# Table of densities: crystals of space group I4/mmm

For 10 crystals of space group I4/mmm we calculated the densities with PBEsol in the unnamed code. The values are set out in the following table. The mean atomic mass column comes from the formula alone and involves no calculation.

```
crystal	mean atomic mass (u)	density (g/cm³)
TiNbAl2	48.7	5.0
Sn3SeS2	83.2	5.6
La2PO2	68.2	5.6
Ti2TaNbAl4	59.7	6.2
SmMn2Si2	63.3	6.7
Zr2Pb3Se7	113.1	6.8
Al4Co2RhRu	53.7	7.3
In	114.8	7.5
V3Ni2	54.0	7.6
Nb4CrN5	49.4	8.0
```

No clear trend links mean atomic mass with density across these crystals. A similar mean atomic mass does not guarantee a similar density. TiNbAl2 (48.7 u) and Nb4CrN5 (49.4 u) have densities of 5.0 g/cm³ and 8.0 g/cm³ respectively. The density ranges from 5.0 g/cm³ for TiNbAl2 to 8.0 g/cm³ for Nb4CrN5.